## Computed ionisation energy, band gap and electron affinity of some films with (11-20) faces

The table collects calculated ionisation energy, band gap and electron affinity for 14 films with (11-20) faces. The method was PBE, and the program CP2K. Before these calculations, the structures were relaxed with PBEsol.

| crystal | crystal structure | film | ionisation energy (eV) | band gap (eV) | electron affinity (eV) |
|---|---|---|---|---|---|
| BaAlSiH(11-20) | P3m1 | 10.8 Å | 3.8 | 0.450 | 3.35 |
| GaInAsN(11-20) | P3m1 | 5.6 Å | 5.1 | 0.495 | 4.58 |
| Ge2TeSe(11-20) | R3m | 6.1 Å | 4.9 | 0.507 | 4.38 |
| AgSbTe2(11-20) | R-3m | 4.3 Å | 4.2 | 0.655 | 3.54 |
| GaAgO2(11-20) | P3m1 | 6.3 Å | 6.1 | 0.841 | 5.26 |
| GaAlP2(11-20) | R3m | 9.6 Å | 5.6 | 0.992 | 4.65 |
| AlBP2(11-20) | P3m1 | 7.0 Å | 5.4 | 1.222 | 4.16 |
| ZnSiN2(11-20) | R3m | 7.6 Å | 5.6 | 1.309 | 4.26 |
| In2SbP(11-20) | R3m | 4.4 Å | 5.1 | 1.484 | 3.58 |
| AlIn2SbAs2(11-20) | P3m1 | 4.3 Å | 5.2 | 1.536 | 3.62 |
| In2AsP(11-20) | R3m | 4.2 Å | 5.3 | 1.680 | 3.63 |
| AlInP2(11-20) | R3m | 4.0 Å | 6.0 | 2.088 | 3.87 |
| SiGe(11-20) | R-3m | 3.9 Å, H-capped | 5.0 | 2.185 | 2.86 |
| NaYSO(11-20) | P3m1 | 4.2 Å | 4.9 | 2.673 | 2.20 |

There is a tendency for electron affinity and ionisation energy to go together: a larger electron affinity generally comes with a higher ionisation energy. The tendency has exceptions. One is Ge2TeSe(11-20), which has a larger electron affinity than AlIn2SbAs2(11-20) (4.38 eV against 3.62 eV) but an ionisation energy of 4.9 eV, lower than the 5.2 eV of AlIn2SbAs2(11-20). Looking down the column for electron affinity, we find the largest value for GaAgO2(11-20) (5.26 eV) and the smallest for NaYSO(11-20) (2.20 eV). Dividing the table into the 3 crystals that contain gallium and those that do not gives mean electron affinity values of 4.83 eV and 3.59 eV respectively.